Elemental crystals, with volume per atom, density and maximum atomic spin moment

The table lists volume per atom, density and maximum atomic spin moment for 6 elemental crystals. All values were calculated with r2SCAN+rVV10 in the unnamed code.

```
crystal,structure,volume per atom (Å³),density (g/cm³),max. spin moment of an atom (μB)
Ni,bcc,10.5,9.3,0.68
Ni,hcp,10.4,9.4,0.74
Fe,bcc,11.6,8.0,2.76
Ni,fcc,10.4,9.4,0.80
Ti,bcc,17.7,4.5,1.04
Co,bcc,10.9,9.0,2.03
```

Averaged over the 3 crystals that contain nickel, the volume per atom is 10.4 Å³. Over the remaining crystals it is 13.4 Å³.